The distance to the site's neighbours and maximum gap near the Fermi level shown below for 9 point defects in crystals that contain nitrogen were calculated with PBEsol, with every run done in VASP.

<table>
<tr><th>crystal</th><th>crystal structure</th><th>defect</th><th>mean distance to neighbours (Å)</th><th>max. gap near the Fermi level (eV)</th></tr>
<tr><td>InAlN2</td><td>P3m1</td><td>5.56% Si, +1.6% biaxial strain in the (0001) plane</td><td>2.39</td><td>0.219</td></tr>
<tr><td>Sc4InN5</td><td>R-3m</td><td>8.33% Hf</td><td>2.22</td><td>0.333</td></tr>
<tr><td>SiGeSnN4</td><td>Pm</td><td>Bi-doped, cell of 28 atoms</td><td>2.17</td><td>0.507</td></tr>
<tr><td>Si5GeN8</td><td>I-4</td><td>12.5% S</td><td>2.18</td><td>0.875</td></tr>
<tr><td>Sc2InN3</td><td>Immm</td><td>Ti-doped, cell of 30 atoms</td><td>2.16</td><td>0.949</td></tr>
<tr><td>Sc2Al2InN5</td><td>C2/m</td><td>S-doped, cell of 30 atoms</td><td>2.42</td><td>1.685</td></tr>
<tr><td>GaN</td><td>wurtzite</td><td>12.5% Si</td><td>1.79</td><td>1.952</td></tr>
<tr><td>AlN</td><td>wurtzite</td><td>5.56% O</td><td>1.95</td><td>3.621</td></tr>
<tr><td>Si3N4</td><td>P6_3/m</td><td>4.17% O</td><td>1.81</td><td>4.199</td></tr>
</table>

In this set, a larger distance to the site's neighbours generally comes with a smaller maximum gap near the Fermi level, although the relation is not strict. S-doped Sc2Al2InN5 goes against the trend when set beside Bi-doped SiGeSnN4. Its distance to the site's neighbours is larger, 2.42 Å against 2.17 Å, while its maximum gap near the Fermi level is larger, 1.685 eV against 0.507 eV. Although the distance to the site's neighbours of GaN with 12.5% Si (1.79 Å) is close to that of Si3N4 with 4.17% O (1.81 Å), their maximum gap near the Fermi level differs clearly, at 1.952 eV and 4.199 eV.